The lattice parameter a and lattice parameter b of crystals of space group C222 as calculated

I used VASP 6.6.1 with rSCAN to calculate the lattice parameter a and lattice parameter b of 11 crystals of space group C222. The table collects the results.

| crystal | a (Å) | b (Å) |
|---|---|---|
| Si2SnO6 | 5.1778 | 9.5391 |
| Ta2NbGe6 | 4.9810 | 8.6239 |
| TiSi2O6 | 5.1270 | 9.4092 |
| Ta2NbSi6 | 4.7929 | 8.3013 |
| AuPdSn8 | 6.5042 | 11.6269 |
| WMo2Si6 | 4.5889 | 7.9433 |
| HfTiV2O8 | 5.3642 | 9.7313 |
| HfSi2O6 | 5.1562 | 9.8081 |
| Ta2NbAl6 | 4.9719 | 8.7156 |
| Si2CO6 | 4.8763 | 8.0896 |
| Si2GeO6 | 5.1201 | 9.0439 |

In this table the largest lattice parameter b belongs to AuPdSn8, with 11.6269 Å, and the smallest lattice parameter b to WMo2Si6, with 7.9433 Å. Where the lattice parameter b is larger, the lattice parameter a tends to be larger too. One deviation concerns Ta2NbSi6 and Si2CO6: with 8.3013 Å against 8.0896 Å, Ta2NbSi6 has the larger lattice parameter b, yet its lattice parameter a, 4.7929 Å, is smaller than the 4.8763 Å of Si2CO6.